**A comparison of band gap, electron affinity and ionisation energy among single layers that contain tellurium**

The band gap, electron affinity and ionisation energy shown below for 13 single layers that contain tellurium were calculated with PW91, with every run done in GPAW. All calculations start from structures previously relaxed with PBE.

```json
[
  {"crystal": "GaBi2SbTe6", "band gap (eV)": 0.24, "electron affinity (eV)": 4.90, "ionisation energy (eV)": 5.138},
  {"crystal": "BiSbTe2Se", "band gap (eV)": 0.70, "electron affinity (eV)": 4.57, "ionisation energy (eV)": 5.271},
  {"crystal": "Bi3SbTe6", "band gap (eV)": 0.81, "electron affinity (eV)": 4.56, "ionisation energy (eV)": 5.374},
  {"crystal": "Ga2BiSbTe6", "band gap (eV)": 0.63, "electron affinity (eV)": 4.56, "ionisation energy (eV)": 5.186},
  {"crystal": "SnBiSbTe4", "band gap (eV)": 0.69, "electron affinity (eV)": 4.46, "ionisation energy (eV)": 5.149},
  {"crystal": "SnSb2Te4", "band gap (eV)": 0.63, "electron affinity (eV)": 4.40, "ionisation energy (eV)": 5.034},
  {"crystal": "Ge2SnSb6Te12", "band gap (eV)": 0.67, "electron affinity (eV)": 4.29, "ionisation energy (eV)": 4.955},
  {"crystal": "Sb2Te3", "band gap (eV)": 0.73, "electron affinity (eV)": 4.26, "ionisation energy (eV)": 4.986},
  {"crystal": "GaInTe2", "band gap (eV)": 1.27, "electron affinity (eV)": 3.83, "ionisation energy (eV)": 5.103},
  {"crystal": "Ge4TeSe3", "band gap (eV)": 1.03, "electron affinity (eV)": 3.44, "ionisation energy (eV)": 4.469},
  {"crystal": "Ge4Te3Se", "band gap (eV)": 0.92, "electron affinity (eV)": 3.43, "ionisation energy (eV)": 4.348},
  {"crystal": "Ge2TeSe", "band gap (eV)": 1.00, "electron affinity (eV)": 3.39, "ionisation energy (eV)": 4.394},
  {"crystal": "GeTe", "band gap (eV)": 0.94, "electron affinity (eV)": 3.36, "ionisation energy (eV)": 4.308}
]
```

The largest electron affinity in the table, 4.90 eV, is found for GaBi2SbTe6. At the other end, GeTe has the smallest electron affinity, 3.36 eV. Sorting the table by electron affinity shows the ionisation energy mostly increasing along with it. GaBi2SbTe6 goes against the trend when set beside Bi3SbTe6. Its electron affinity is larger, 4.90 eV against 4.56 eV, while its ionisation energy is lower, 5.138 eV against 5.374 eV. For the other crystals the mean electron affinity is 3.49 eV, whereas the 8 crystals that contain antimony average 4.50 eV.